Calculated formation energy and Fermi velocity of crystals of space group R3m

We calculated the formation energy and Fermi velocity of 15 crystals of space group R3m with PBE+D3(BJ), using VASP, and list them in the following table.

| crystal | formation energy (eV/atom) | mean Fermi velocity (×10⁵ m/s) |
|---|---|---|
| InCuNF | -0.2993 | 1.922 |
| TaAsBr | -0.3937 | 2.090 |
| TaPC2 | 0.3331 | 2.480 |
| TaS2 | -1.1678 | 2.785 |
| CdGeP2 | 0.0736 | 3.502 |
| MoAsI | -0.0870 | 3.524 |
| Hg2BiBr | -0.0950 | 3.534 |
| InCuAsCl | -0.0774 | 3.891 |
| HfPbPN | -0.6241 | 4.251 |
| NbBiCl | -0.4611 | 4.651 |
| AlAuPI | -0.1713 | 4.928 |
| PdPtAsI | -0.1237 | 5.680 |
| Pt2TeS | -0.2833 | 6.528 |
| ZnCuAsBr | -0.1590 | 6.749 |
| InBSbAs | 0.1390 | 8.759 |

TaS2 sits at the bottom of the formation energy range with -1.1678 eV/atom, and TaPC2 at the top with 0.3331 eV/atom. The values of Fermi velocity scatter without a clear dependence on formation energy. Whether each of these crystals can actually be made is not settled by such calculations, and some are known only in theory.